Linear thermal expansion coefficient at 300 K, electronic permittivity and heat capacity at 300 K of crystals of three elements

Using VASP with PBEsol, linear thermal expansion coefficient at 300 K, electronic permittivity and heat capacity at 300 K were calculated for 14 crystals of three elements. The table gives the results.

```
crystal           linear thermal expansion at 300 K (×10⁻⁶/K)  electronic relative permittivity  isobaric heat capacity at 300 K (J/(K·mol of atoms))
KSbO3 (R-3)                                             11.53                             3.232                                                  19.7
GaAlP2 (R3m)                                             4.68                             9.466                                                  21.4
InAsO4 (I4_1/a)                                          8.29                             4.832                                                  18.6
Li2HgI4 (P-42m)                                         28.12                             4.534                                                  24.3
Li4BrCl3 (Pm-3m)                                        45.87                             3.195                                                  25.1
La2SeO2 (P-3m1)                                          9.54                             5.756                                                  22.7
ScTaO4 (P2/c)                                            3.71                             5.145                                                  18.8
CaMg2As2 (P-3m1)                                        13.74                             9.152                                                  23.6
Y2SO2 (P-3m1)                                            8.39                             5.234                                                  21.2
LiYS2 (R-3m)                                            20.86                             6.187                                                  23.6
ScBO3 (R-3c)                                             4.69                             3.954                                                  16.0
MgZn3F8 (Immm)                                           8.22                             2.410                                                  21.5
VAlO4 (Cmcm)                                             5.73                             4.142                                                  17.2
GaHO2 (Pmn2_1)                                           8.33                             3.975                                                  14.7
```

At 45.87 ×10⁻⁶/K, the linear thermal expansion coefficient at 300 K of Li4BrCl3 is the largest in the set, while ScTaO4 sits at the bottom with 3.71 ×10⁻⁶/K. A larger linear thermal expansion coefficient at 300 K tends to come with a higher heat capacity at 300 K in this set. Not every pair fits. GaHO2 has 8.33 ×10⁻⁶/K for the linear thermal expansion coefficient at 300 K and GaAlP2 has 4.68 ×10⁻⁶/K, but the heat capacity at 300 K of GaHO2 (14.7 J/(K·mol of atoms)) is lower than that of GaAlP2 (21.4 J/(K·mol of atoms)).